Using UPET 0.3.1 with PET-OMat-S, the Debye temperature, longitudinal speed of sound and minimum optical phonon frequency were calculated for 8 crystals that contain nickel, and the results are gathered in the table.

<table>
<tr><th>crystal</th><th>structure</th><th>elastic Debye temperature (K)</th><th>longitudinal speed of sound (km/s)</th><th>min. optical phonon at Γ (cm⁻¹)</th></tr>
<tr><td>FeCo2Ni</td><td>I-4m2</td><td>450.7</td><td>5.705</td><td>188</td></tr>
<tr><td>NiRuSi2</td><td>P2_1</td><td>514.0</td><td>6.766</td><td>133</td></tr>
<tr><td>Hf3Co4Ni2Si6</td><td>C2/m</td><td>436.9</td><td>5.801</td><td>87</td></tr>
<tr><td>NiIrGe2</td><td>Pmn2_1</td><td>324.5</td><td>4.584</td><td>71</td></tr>
<tr><td>NiPtRu2</td><td>Cmmm</td><td>419.6</td><td>5.513</td><td>66</td></tr>
<tr><td>NiCuAg2Sn2</td><td>Immm</td><td>170.6</td><td>3.419</td><td>60</td></tr>
<tr><td>MnNi2Pd2Pt3</td><td>Cmmm</td><td>299.2</td><td>4.188</td><td>59</td></tr>
<tr><td>ZnNi4Pb</td><td>P-6m2</td><td>230.3</td><td>4.083</td><td>-68</td></tr>
</table>

At one end of the range sits FeCo2Ni, with a minimum optical phonon frequency of 188 cm⁻¹. At the other end is ZnNi4Pb, with -68 cm⁻¹. There is a general trend for the Debye temperature to be higher where the minimum optical phonon frequency is higher. FeCo2Ni does not fit this tendency: its minimum optical phonon frequency is higher than that of NiRuSi2 (188 cm⁻¹ against 133 cm⁻¹), yet its Debye temperature is lower (450.7 K against 514.0 K). A word on reading the phonon table: a negative entry is how an imaginary frequency is reported, and it tells us the structure is not stable as given.